We list below the Poisson's ratio and elastic constant C44 of 12 crystals of space group I-4m2 that contain sulfur. None of these numbers is measured: all come from PET-OMat-S calculations run in UPET.

| crystal | Poisson's ratio | C44 (GPa) |
|---|---|---|
| Al2CuAsS2 | 0.2925 | 47 |
| Be4CdSe3S2 | 0.2621 | 45 |
| Zn3SeS2 | 0.2896 | 42 |
| MgZn2SeS2 | 0.3090 | 35 |
| Zn4CdSe3S2 | 0.3051 | 34 |
| Hg5SeS4 | 0.3425 | 25 |
| Cd5Se2S3 | 0.3474 | 24 |
| Cd3SeS2 | 0.3499 | 24 |
| Hg3SeS2 | 0.3447 | 24 |
| Mg3Se2S | 0.3461 | 23 |
| Mg5TeS4 | 0.3404 | 23 |
| Mg2Cd3TeS4 | 0.3512 | 20 |

Of all the crystals in the table, Mg2Cd3TeS4 has the highest Poisson's ratio, 0.3512, and Be4CdSe3S2 the lowest, 0.2621. If we compare two crystals, the one with the higher elastic constant C44 will in most cases have the lower Poisson's ratio. Cd5Se2S3 and Mg5TeS4 go against the tendency. Although the elastic constant C44 of Cd5Se2S3 is higher (24 GPa versus 23 GPa), its Poisson's ratio is higher than that of Mg5TeS4 (0.3474 versus 0.3404). Consider the series Zn3SeS2 0.2896, Cd3SeS2 0.3499, Hg3SeS2 0.3447. One element moves down its group, yet the Poisson's ratio does not change in a single direction.